**Single layers: minimum direct gap and ionisation energy**

This entry covers 10 single layers. Their minimum direct gap and ionisation energy were calculated with PBE0@PBE, using GPAW 26.7.0. Before these calculations, each structure had been relaxed with r2SCAN.

```
crystal   minimum direct gap (eV)  ionisation energy (eV)
WTe2                          2.0                     5.2
WSe2                          2.6                     5.7
Bi2Te3                        2.2                     5.9
GaTe                          3.2                     6.0
BaBi2Te4                      2.5                     6.4
PtSnS4                        3.2                     7.1
Ge3Sb2O9                      6.4                     7.7
Mg2Br3Cl                      5.5                     8.0
ZnMoTeO6                      5.4                     9.1
CdMoSeO6                      5.8                    10.0
```

Of all entries, CdMoSeO6 shows the highest ionisation energy (10.0 eV). The lowest ionisation energy belongs to WTe2 (5.2 eV). The minimum direct gap and the ionisation energy tend to rise together. Some crystals do not follow this.

Ge3Sb2O9 and ZnMoTeO6 do not fit the tendency. The minimum direct gap is 6.4 eV for Ge3Sb2O9 and 5.4 eV for ZnMoTeO6. The ionisation energy is 7.7 eV for Ge3Sb2O9 and 9.1 eV for ZnMoTeO6, so the ionisation energy of Ge3Sb2O9 is lower. The 3 crystals that contain oxygen have a mean ionisation energy of 8.9 eV. The others have a mean of 6.3 eV.